Using VASP and AM05, we calculated the Fermi velocity, density and volume per atom for 9 crystals of space group P3m1 that contain carbon, and the table shows the results.

| crystal | mean Fermi velocity (×10⁵ m/s) | density (g/cm³) | volume per atom (Å³) |
|---|---|---|---|
| NbAlCN | 2.326 | 4.895 | 12.37 |
| NbAlCO | 3.763 | 4.962 | 12.37 |
| TiGeSnC | 2.750 | 5.692 | 18.32 |
| VGeSnC | 2.841 | 5.927 | 17.81 |
| In2CO | 4.331 | 6.513 | 16.42 |
| NbVBC | 5.336 | 6.761 | 10.23 |
| NbVCO | 3.043 | 7.253 | 9.84 |
| NbMoSiC | 2.780 | 7.349 | 12.93 |
| GeSnPbC | 6.776 | 7.636 | 22.32 |

- Of all the crystals here, GeSnPbC has the largest volume per atom (22.32 Å³) and NbVCO the smallest (9.84 Å³).
- Knowing the volume per atom of a crystal here tells you little about its density.
- It helps to keep one relation in mind: density is mean atomic mass divided by volume per atom. Mass in u over volume in Å³, times 1.6605, gives g/cm³.
- On average, the volume per atom is 11.55 Å³ for the 5 crystals that contain niobium and 18.72 Å³ for the others.